# Calculated volume per atom and density of crystals that contain silicon

Using PET-MAD-S 1.6 as implemented in UPET, the volume per atom and density were calculated for 9 crystals that contain silicon. The results are shown below. The mean atomic mass is taken from the formula, not computed in the calculations. Keep in mind that these calculations cannot show whether every crystal listed can actually be made, and some are known only on paper.

```
crystal	volume per atom (Å³)	density (g/cm³)	mean atomic mass (u)
BaPtSi3 (I4mm)	19.725	7.0	83
HfTi3Si4 (Pmmm)	15.213	5.9	54
Si3Ge2PbC2 (Cmm2)	17.012	5.6	58
Si2GeSn2C3 (Cm)	15.711	5.3	50
Si3GeO8 (Pmmm)	8.177	4.8	24
SiGe (NiAs type)	17.741	4.7	50
ZrSiO4 (I4_1/amd)	10.948	4.6	31
ZrSi5Ge3C3 (P3m1)	14.680	4.6	40
LaScSi2O7 (C2)	12.736	4.2	32
```

As a rule, the mean atomic mass and the density rise together here, although the rule need not hold for every pair. Check ZrSi5Ge3C3 and Si3GeO8 for yourself. ZrSi5Ge3C3 has the higher mean atomic mass (40 u, against 24 u for Si3GeO8), yet its density (4.6 g/cm³) is lower than that of Si3GeO8 (4.8 g/cm³). For ZrSi5Ge3C3, the heavier atoms would by themselves raise the density. Each atom, however, occupies more room than in Si3GeO8 (14.680 Å³ against 8.177 Å³), and this is why ZrSi5Ge3C3 ends up the less dense of the two. The 3 crystals that contain oxygen have a mean density of 4.5 g/cm³. The others have a mean of 5.5 g/cm³. In this set, no crystal has a density above that of BaPtSi3 (7.0 g/cm³), and none has one below that of LaScSi2O7 (4.2 g/cm³).